This page collects 12 nitrogen-doped crystals together with their substitution energy and change in volume per atom, which we calculated with PET-MAD-S 1.6 using UPET.

```
crystal  crystal structure                     defect  substitution energy (eV)  change in volume (%)
Ga2CO                 P3m1  N-doped, cell of 36 atoms                    -2.259                -0.613
Zr2AlC            P6_3/mmc  N-doped, cell of 32 atoms                    -2.019                -0.688
Zr2SnC            P6_3/mmc  N-doped, cell of 32 atoms                    -1.594                -0.570
Ti2CO                 R-3m  N-doped, cell of 28 atoms                    -1.452                -0.242
TiAl3C3           P6_3/mmc  N-doped, cell of 42 atoms                    -1.331                -0.419
Si4SnC5              I-4m2  N-doped, cell of 50 atoms                    -1.254                -0.504
NbSi4C5               Imm2  N-doped, cell of 50 atoms                    -0.886                -0.537
Si4GeC3              P-43m  N-doped, cell of 32 atoms                    -0.427                -0.376
Si4GeC                  Cm  N-doped, cell of 36 atoms                    -0.356                -0.173
HfTiSe4                 Pc  N-doped, cell of 24 atoms                     0.785                -1.012
Ga13Ge2               R-3m  N-doped, cell of 30 atoms                     1.205                -1.386
NbB                   Cmcm  N-doped, cell of 28 atoms                     1.451                 0.843
```

Of all the crystals in the table, N-doped NbB has the highest substitution energy at 1.451 eV, while N-doped Ga2CO has the lowest at -2.259 eV. No clear trend links the substitution energy to the change in volume per atom in the data shown here. Averaged over the 9 crystals that contain carbon, the substitution energy is -1.286 eV, compared with 1.147 eV for the rest. We consider only neutral defects, with energies taken for atoms exchanged with the pure elements.